Calculations with r2SCAN+rVV10 in the unnamed code supplied the ionisation energy and band gap shown below for 8 sheets that contain selenium. Structural relaxation had been carried out earlier with PBE+D3(BJ).

```
crystal            form  ionisation energy (eV)  band gap (eV)
InSe           3 layers                     5.8           1.15
Hf4Se3S5       3 layers                     6.2           1.02
Ga3Te2Se       2 layers                     5.3           1.61
Zr3HfSe8       2 layers                     5.8           0.58
Sb2Se3         4 layers                     5.2           0.97
Re3Se4Cl       2 layers                     6.6           1.26
Ga3SeS2        3 layers                     5.8           1.97
BiSbTe2Se  single layer                     5.4           1.12
```

At one end of the range stands Ga3SeS2, with a band gap of 1.97 eV. At the other stands Zr3HfSe8, with 0.58 eV. Within this set, knowing the band gap of a crystal says little about its ionisation energy.